The table lists 13 sheets that contain tellurium with their layer spacing, energy above the bulk and mean nearest-neighbour distance, calculated with SevenNet-0+D3(BJ) in SevenNet 0.13.0.

```
crystal,form,layer spacing (Å),energy above the bulk (J/m²),mean nearest-neighbour distance (Å)
MoTeS,3 layers,6.3474,0.6,2.5117
TeO2,2 layers,5.9491,0.6,1.9449
WMoTe4,2 layers,6.8534,0.6,2.7192
MoTeSe,3 layers,6.7359,0.6,2.6036
Sb2Te2Se,2 layers,10.1419,0.5,2.9539
Bi3SbTe4Se2,2 layers,9.9837,0.5,2.9804
Bi2Sb2Te3Se3,2 layers,9.7687,0.5,2.9176
Sb2Te2O,2 layers,5.8381,0.5,2.5458
Sb2Te2S,2 layers,9.8094,0.4,2.8992
BiSb3Te6,2 layers,10.1159,0.4,3.0290
BiSb3Te3S3,2 layers,9.6685,0.4,2.8231
ScBi2SbTe4Se2,2 layers,9.9183,0.4,2.8901
InTe,3 layers,8.6888,0.3,2.8261
```

The layer spacing of Sb2Te2Se, 10.1419 Å, is the largest layer spacing in the table. At the other end stands Sb2Te2O with 5.8381 Å. Where the layer spacing is larger, the mean nearest-neighbour distance is mostly larger too. ScBi2SbTe4Se2 and Bi2Sb2Te3Se3 run against this. ScBi2SbTe4Se2 has the larger layer spacing (9.9183 Å against 9.7687 Å), but its mean nearest-neighbour distance, 2.8901 Å, is smaller than the 2.9176 Å of Bi2Sb2Te3Se3. The layer spacing of TeO2 (5.9491 Å) is close to that of Sb2Te2O (5.8381 Å). Their mean nearest-neighbour distances, 1.9449 Å and 2.5458 Å, differ clearly. Mean layer spacing: 9.4056 Å for the 8 crystals that contain antimony, 6.9149 Å for all others.